For 6 point defects in crystals that contain silicon we calculated the maximum atomic spin moment and gap between filled and empty levels with PBE, using Quantum ESPRESSO 7.5, and collected the results in the table below.

```
crystal   crystal structure                                                             defect  max. spin moment of an atom (μB)  gap between filled and empty levels (eV)
Sc2Si2O7               C2/m                                         Al-doped, cell of 33 atoms                               0.3                                     0.395
Si2SnO6                  C2                                         Ga-doped, cell of 36 atoms                               0.1                                     0.000
HfSiO4                I-4m2  Al-doped, +1% biaxial strain in the (001) plane, cell of 24 atoms                               0.1                                     0.000
Si                  diamond                                          N-doped, cell of 32 atoms                               0.1                                     0.000
SiGeO4               C222_1                                          P-doped, cell of 24 atoms                               0.4                                     1.365
Si3SnO8                C2/m                                                            6.25% N                               0.6                                     1.167
```

As a rule, the gap between filled and empty levels is larger where the maximum atomic spin moment is larger. This is a tendency, not a strict law. Compare Si3SnO8 with 6.25% N with P-doped SiGeO4. Although Si3SnO8 with 6.25% N has the larger maximum atomic spin moment (0.6 μB, against 0.4 μB), its gap between filled and empty levels of 1.167 eV is smaller than the 1.365 eV of P-doped SiGeO4.